The surface energy and mean nearest-neighbour distance shown here were obtained from MACE-MPA-0+D3(BJ) calculations in MACE 0.3.16 for 10 films with (010) faces.

```
crystal,crystal structure,film,surface energy (J/m²),mean nearest-neighbour distance (Å)
HfTiO4(010),Pc,4.9 Å,0.980,1.9185
ScTaO4(010),P2/c,11.4 Å,1.091,1.9389
Mg3CdO4(010),Cm,8.4 Å,1.405,1.9744
HfO2(010),P2_1/c,7.8 Å,2.834,2.0186
LaTaO4(010),Cmc2_1,7.5 Å,0.963,2.0332
HfSnO4(010),Cmmm,3.4 Å,1.867,2.0505
GaIn2P3(010),Imm2,18.2 Å,0.848,2.4367
Ga3SbAs2(010),Cc,7.1 Å,0.688,2.4661
GaIn2Sb2As(010),Cm,9.0 Å,0.600,2.5897
InS(010),Pnnm,5.3 Å,0.687,2.7405
```

Of all the crystals in the table, InS(010) had the largest mean nearest-neighbour distance (2.7405 Å), and HfTiO4(010) had the smallest mean nearest-neighbour distance (1.9185 Å). I found that a larger mean nearest-neighbour distance usually went together with a lower surface energy.

The trend was broken by HfO2(010) and HfTiO4(010): although the mean nearest-neighbour distance of HfO2(010) (2.0186 Å) was larger than that of HfTiO4(010) (1.9185 Å), its surface energy (2.834 J/m²) was higher than that of HfTiO4(010) (0.980 J/m²). Another exception was HfSnO4(010) compared with ScTaO4(010). With 2.0505 Å, HfSnO4(010) had the larger mean nearest-neighbour distance (against 1.9389 Å for ScTaO4(010)), yet we obtained a higher surface energy for HfSnO4(010), 1.867 J/m² against 1.091 J/m². HfO2(010) and LaTaO4(010) had almost the same mean nearest-neighbour distance (2.0186 Å and 2.0332 Å), but their surface energy differed clearly, at 2.834 J/m² and 0.963 J/m².